The data cover 7 crystals of space group P-4m2. For each one the table gives the volume per atom, elastic constant C44, longitudinal speed of sound and minimum direct gap. We calculated them with HSE06, using the unnamed plane-wave code.

\begin{tabular}{lrrrr}
\hline
crystal & volume per atom (Å³) & C44 (GPa) & longitudinal speed of sound (km/s) & minimum direct gap (eV) \\
\hline
Al3CuP2S2 & 19.59 & 53.3 & 7.020 & 2.27 \\
Al3CuP2Se2 & 21.20 & 47.5 & 6.012 & 1.93 \\
Al3CuP2Te2 & 23.80 & 42.5 & 5.383 & 1.40 \\
MgCdS2 & 24.04 & 29.2 & 4.969 & 3.14 \\
Zn2SeO & 16.63 & 39.2 & 4.939 & 1.48 \\
MgCdSe2 & 27.64 & 24.2 & 4.032 & 2.43 \\
MgCdTe2 & 34.53 & 19.4 & 3.476 & 2.30 \\
\hline
\end{tabular}

The elastic constant C44 is highest for Al3CuP2S2 and lowest for MgCdTe2. The values are 53.3 GPa and 19.4 GPa. Sorting by longitudinal speed of sound roughly sorts by elastic constant C44 too. Crystals with a higher longitudinal speed of sound mostly have a higher elastic constant C44. Compare MgCdS2 and Zn2SeO. MgCdS2 has the higher longitudinal speed of sound, 4.969 km/s against 4.939 km/s. But its elastic constant C44 is lower, 29.2 GPa against 39.2 GPa. For the 3 crystals that contain cadmium, the elastic constant C44 averages 24.3 GPa. For the remaining crystals it averages 45.6 GPa.